The table lists the gap between filled and empty levels and defect formation energy of 7 point defects in crystals that contain zinc, calculated with HSE06 in VASP 6.6.1.

```
crystal      crystal structure                                                       defect  gap between filled and empty levels (eV)  defect formation energy (eV)
ZnCd4Te4Se               I-4m2  Cd-on-Te antisite (next to 2 Cd and 2 Zn), cell of 30 atoms                                     0.699                           3.5
MgZn6Te2Se5                R3m                   Se vacancy (site 5 of 5), cell of 41 atoms                                     1.189                           4.0
ScZn3GaO6                  R3m                    O vacancy (site 3 of 6), cell of 32 atoms                                     1.813                           4.5
ZnHgS2                     R3m                          Hg-on-Zn antisite, cell of 28 atoms                                     1.320                           1.4
Zn3Cd4SeS6                 R3m                            Cd interstitial, cell of 43 atoms                                     1.688                           2.6
Zn3Hg2Se5                  R3m            Se-on-Hg antisite (site 2 of 2), cell of 30 atoms                                     1.314                           1.9
Zn7Te4S3                  Imm2                    S vacancy (site 2 of 2), cell of 27 atoms                                     1.661                           3.4
```

The defect formation energy and the gap between filled and empty levels did not follow each other in any evident way. The mean defect formation energy was 3.6 eV among the 3 crystals that contain tellurium and 2.6 eV among the others. The highest defect formation energy in the table was found for the O vacancy in ScZn3GaO6, at 4.5 eV, and the lowest for the Hg-on-Zn antisite in ZnHgS2, at 1.4 eV.